# Maximum zone-centre phonon frequency without LO shift, mean nearest-neighbour distance and minimum optical phonon frequency calculated for crystals that contain oxygen

Listed below are 9 crystals that contain oxygen together with their maximum zone-centre phonon frequency without LO shift, mean nearest-neighbour distance and minimum optical phonon frequency. These quantities were computed at the PET-OMat-S level, and UPET was used for all calculations.

```
crystal    structure  max. phonon at Γ, no LO shift (cm⁻¹)  mean nearest-neighbour distance (Å)  min. optical phonon at Γ (cm⁻¹)
FeAgSeO          R3m                                 281.2                                 2.39                            26.48
TaNbZnO6      P4_2nm                                 838.2                                 2.01                           −51.82
Ti3NbO8         Immm                                 682.9                                 1.99                            74.45
HfV3O8          Pmmm                                 820.0                                 1.96                            35.03
Ba2HfO4       I4/mmm                                 519.5                                 2.27                            83.12
ScNb2GaO8       C222                                 881.8                                 1.98                           −90.79
LaTi2PbO6        R32                                 658.5                                 2.11                            40.46
AlRuBi2O6     P4/mmm                                 666.8                                 2.07                          −187.50
HfSi2GeO8       Pmmm                                 916.5                                 1.86                          −106.19
```

In most cases, the maximum zone-centre phonon frequency without LO shift is lower where the mean nearest-neighbour distance is larger. A deviation is observed for TaNbZnO6 compared with Ti3NbO8. Its mean nearest-neighbour distance is larger (2.01 Å against 1.99 Å), but its maximum zone-centre phonon frequency without LO shift (838.2 cm⁻¹) is higher than that of Ti3NbO8 (682.9 cm⁻¹). The smallest mean nearest-neighbour distance is obtained for HfSi2GeO8, with 1.86 Å, and the largest for FeAgSeO, with 2.39 Å.

Imaginary phonon frequencies are listed in the table as negative values. Their presence indicates that the structure is not stable in this form.